Table of calculated distance to the site's neighbours, change in volume per atom and substitution energy: point defects in crystals that contain scandium

Listed below are the distance to the site's neighbours, change in volume per atom and substitution energy of 13 point defects in crystals that contain scandium, as calculated with MACE-MPA-0 in MACE 0.3.16.

```
crystal	crystal structure	defect	mean distance to neighbours (Å)	change in volume (%)	substitution energy (eV)
ScBO3	R-3c	Zn-doped, cell of 40 atoms	1.850	3.7	4.747
ScGaIn2O6	R3	Si-doped, cell of 40 atoms	1.858	-1.4	-1.633
ScAlN2	P-3m1	Ga-doped, cell of 48 atoms	2.130	0.5	2.347
ScIn3O6	R3	Sn-doped, cell of 30 atoms	2.135	-0.4	0.275
ScGa2InO6	R3	Pb-doped, cell of 40 atoms	2.244	1.1	2.183
Sc4InN5	C2/m	O-doped, cell of 30 atoms	2.310	-0.4	-3.057
ScInN2	R-3m	Mg-doped, +1.6% biaxial strain in the (0001) plane, cell of 28 atoms	2.328	-0.8	-2.676
LuScSi2O7	C2	Cd-doped, cell of 44 atoms	2.344	2.0	6.855
YSc3InN5	R3m	S-doped, cell of 40 atoms	2.457	2.4	0.560
ScS	rock salt	Br-doped, cell of 32 atoms	2.792	1.6	2.033
ScInCu2	Heusler	Pt-doped, cell of 32 atoms	2.817	0.6	-1.308
LuScPt2Bi2	R3m	Ag-doped, cell of 24 atoms	2.937	1.2	2.058
Sc6In2O	Fm-3m	Si-doped, cell of 36 atoms	3.091	-1.6	-0.084
```

Values of the distance to the site's neighbours range from 1.850 Å for Zn-doped ScBO3 to 3.091 Å for Si-doped Sc6In2O. The substitution energy and the distance to the site's neighbours do not appear to be related in any systematic way here.

All defects considered are neutral. Their energies are given for atoms exchanged with the pure elements.